## Mean nearest-neighbour distance, Debye temperature, estimated Vickers hardness and density in crystals that contain indium

This entry lists 9 crystals that contain indium together with their mean nearest-neighbour distance, Debye temperature, estimated Vickers hardness and density, which I obtained from PET-MAD-S 1.6 calculations in UPET 0.3.1.

| crystal | structure | mean nearest-neighbour distance (Å) | elastic Debye temperature (K) | estimated Vickers hardness (GPa) | density (g/cm³) |
|---|---|---|---|---|---|
| GaIn5Sb6 | P3m1 | 2.786 | 198.14 | 3.15 | 5.60 |
| In4Sb3P | Pmm2 | 2.699 | 210.38 | 3.37 | 5.48 |
| Al2GaInSb4 | Amm2 | 2.686 | 234.90 | 3.64 | 4.91 |
| In3SbAsP | Cm | 2.620 | 228.40 | 3.65 | 5.38 |
| GaIn3Sb2As2 | Fmm2 | 2.601 | 225.52 | 3.76 | 5.58 |
| Ga2InSb2P | I-4m2 | 2.575 | 252.65 | 4.25 | 5.29 |
| Al3In3Sb2AsP3 | Amm2 | 2.509 | 297.79 | 4.77 | 4.47 |
| Ga4InP5 | Cm | 2.374 | 387.65 | 6.83 | 4.29 |
| Al4GaInN6 | Pm | 1.910 | 723.67 | 16.74 | 4.58 |

If I sort the table by estimated Vickers hardness, it is sorted by mean nearest-neighbour distance in reverse, with no exception. Al4GaInN6 has the highest estimated Vickers hardness in the table, 16.74 GPa, and GaIn5Sb6 the lowest, 3.15 GPa.

Calculations like these do not show whether all of these crystals can be made, and some of them exist only on paper.